**Mean nearest-neighbour distance and maximum zone-centre phonon frequency without LO shift of crystals of four elements**

Calculations with SevenNet-l3i5 in SevenNet provide the mean nearest-neighbour distance and maximum zone-centre phonon frequency without LO shift of 18 crystals of four elements, which are given in the table below.

| crystal | structure | mean nearest-neighbour distance (Å) | max. phonon at Γ, no LO shift (cm⁻¹) |
|---|---|---|---|
| Zr2Hf3NO4 | R3m | 2.2380 | 746 |
| Al4CoNiAg2 | I4mm | 2.5674 | 300 |
| LaTaPb2O6 | Amm2 | 2.0900 | 806 |
| SrZrAl2O6 | R32 | 1.9735 | 752 |
| Al3CoNiCu | Amm2 | 2.4858 | 325 |
| VFeNiGe | F-43m | 2.4921 | 220 |
| LaHfNO2 | Pmma | 2.1664 | 837 |
| LaAlPbO4 | I4mm | 2.1176 | 604 |
| CaMg2HgTe4 | R3m | 3.0389 | 212 |
| La2I2NCl | P-4m2 | 2.9735 | 295 |
| K2OsBrCl5 | I4mm | 2.6380 | 315 |
| BaCeO2F2 | R3m | 2.3648 | 585 |
| Ba4NbSbS8 | C2/m | 2.6859 | 334 |
| HfAl2CN2 | I4/mmm | 1.9717 | 825 |
| Co2NiRhP2 | P-62m | 2.2717 | 462 |
| CdHgTeSe | Pmm2 | 2.7578 | 161 |
| InCoAu2Sn | P3m1 | 2.7460 | 141 |
| CaHfAl2O6 | Imm2 | 1.9477 | 736 |

The highest maximum zone-centre phonon frequency without LO shift is found for LaHfNO2 and the lowest for InCoAu2Sn. A tendency can be seen in the table: a larger mean nearest-neighbour distance mostly comes with a lower maximum zone-centre phonon frequency without LO shift. Compare LaHfNO2 with CaHfAl2O6. The mean nearest-neighbour distance is larger for LaHfNO2 (2.1664 Å, against 1.9477 Å), while the maximum zone-centre phonon frequency without LO shift of LaHfNO2 is higher (837 cm⁻¹, against 736 cm⁻¹). A mean maximum zone-centre phonon frequency without LO shift of 724 cm⁻¹ is found for the 7 crystals that contain oxygen, compared with 326 cm⁻¹ for the rest.